# Crystals that contain sodium: Poisson's ratio, elastic constant C33 and minimum direct gap

For 13 crystals that contain sodium, the table gives Poisson's ratio, elastic constant C33 and minimum direct gap as calculated with LDA in SIESTA.

| crystal | Poisson's ratio | C33 (GPa) | minimum direct gap (eV) |
|---|---|---|---|
| NaLi5P2 (P3m1) | 0.192 | 77.9 | 1.8 |
| KNaSe (P4/nmm) | 0.302 | 42.5 | 2.2 |
| NaLiBr2 (P4/mmm) | 0.253 | 61.1 | 4.5 |
| BaNa2S2 (P-3m1) | 0.268 | 65.3 | 3.0 |
| NaCaP (P-62m) | 0.204 | 108.8 | 1.2 |
| NaBiO3 (R3c) | 0.277 | 140.8 | 0.5 |
| NaLi5Bi2 (P3m1) | 0.187 | 60.9 | 0.7 |
| NaTaO2 (P6_3/mmc) | 0.217 | 288.0 | 1.5 |
| NaLiSe (P4/nmm) | 0.237 | 61.8 | 2.6 |
| NaLi5As2 (P3m1) | 0.192 | 74.0 | 1.4 |
| Na3Sb (P6_3/mmc) | 0.241 | 54.2 | 0.5 |
| NaLiCl2 (P4/mmm) | 0.247 | 74.4 | 5.6 |
| Na3As (P6_3/mmc) | 0.248 | 65.1 | 0.2 |

The Poisson's ratio is highest for KNaSe and lowest for NaLi5Bi2, at 0.302 and 0.187. No clear link between Poisson's ratio and elastic constant C33 appears in these data.